Calculated shear modulus, heat capacity at 300 K and lattice parameter a across crystals of space group P-43m that contain antimony

The table below lists the shear modulus, heat capacity at 300 K and lattice parameter a of 12 crystals of space group P-43m that contain antimony, all calculated with PBEsol in VASP 6.6.1.

| crystal | shear modulus (GPa) | isobaric heat capacity at 300 K (J/(K·mol of atoms)) | a (Å) |
|---|---|---|---|
| Mg4AgAu3Sb4 | 24.6 | 25 | 6.4562 |
| Ga4Sb3As | 32.8 | 24 | 6.0036 |
| Mg4Ni3AgSb4 | 44.2 | 24 | 6.1230 |
| Y3ScPt4Sb4 | 54.6 | 24 | 6.4773 |
| Cu3SbTe4 | 21.8 | 25 | 5.7579 |
| Lu3YPt4Sb4 | 54.0 | 25 | 6.4726 |
| TaNb3Ru4Sb4 | 72.5 | 24 | 6.1225 |
| Mg4Ag3PdSb4 | 28.6 | 25 | 6.4115 |
| YSc3Pt4Sb4 | 58.1 | 24 | 6.3693 |
| NbV3Fe4Sb4 | 65.5 | 23 | 5.7691 |
| Sc4Ni3PdSb4 | 65.2 | 24 | 6.1057 |
| Nb4Fe3RuSb4 | 81.3 | 23 | 5.9515 |

The table spans shear modulus values from 21.8 GPa for Cu3SbTe4 up to 81.3 GPa for Nb4Fe3RuSb4. A higher shear modulus mostly comes with a lower heat capacity at 300 K in this table, though not in every case. Exceptions exist. Take Lu3YPt4Sb4: its shear modulus, 54.0 GPa, is higher than that of Ga4Sb3As, 32.8 GPa. Yet its heat capacity at 300 K, 25 J/(K·mol of atoms), is higher than that of Ga4Sb3As, 24 J/(K·mol of atoms). The 3 crystals that contain niobium have a mean shear modulus of 73.1 GPa. The rest average 42.7 GPa. These results do not show which of the crystals can be made, and some of them have only ever existed on paper.